This table gives calculated values of the density of states near the Fermi level, mean nearest-neighbour distance and work function for 11 films with (110) faces. The calculations used LDA and were carried out in GPAW 26.7.0.

```
crystal        crystal structure                    film  DOS within 0.2 eV of the Fermi level (states/eV per atom)  mean nearest-neighbour distance (Å)  work function (eV)
TiNbGa2(110)                Pmmm                   4.5 Å                                                        1.0                               2.7664                 5.1
Al2CuAg(110)                   –  8 Å, Ag at the surface                                                        0.4                               2.5883                 4.6
CdSe(110)              rock salt                   6.0 Å                                                        0.3                               2.7293                 5.1
Nb(110)                      bcc                  11.5 Å                                                        1.3                               2.7390                 4.8
TiMoSi4(110)                F222                   4.0 Å                                                        0.6                               2.5161                 4.5
HfC(110)               rock salt                   8.1 Å                                                        0.4                               2.2178                 4.0
Hf2Cu(110)                I4/mmm                   6.6 Å                                                        1.3                               2.6733                 4.2
Al2Ru(110)          antifluorite                   8.2 Å                                                        0.6                               2.4586                 4.6
W3Si4Ge2(110)               C2/m                   7.6 Å                                                        0.5                               2.5167                 4.5
LiCd(110)                  Fd-3m                   9.2 Å                                                        0.3                               2.7247                 4.2
ZrTiN2(110)               P4/mmm                   4.4 Å                                                        0.5                               2.0835                 2.9
```

Of all the entries, TiNbGa2(110) shows the largest mean nearest-neighbour distance (2.7664 Å), while ZrTiN2(110) shows the smallest mean nearest-neighbour distance (2.0835 Å). In general, the mean nearest-neighbour distance tends to be larger where the work function is larger. A counterexample is provided by Al2Ru(110) and Hf2Cu(110). With a work function of 4.6 eV, Al2Ru(110) exceeds the 4.2 eV of Hf2Cu(110) in this respect, yet its mean nearest-neighbour distance is smaller: 2.4586 Å, as opposed to 2.6733 Å for Hf2Cu(110).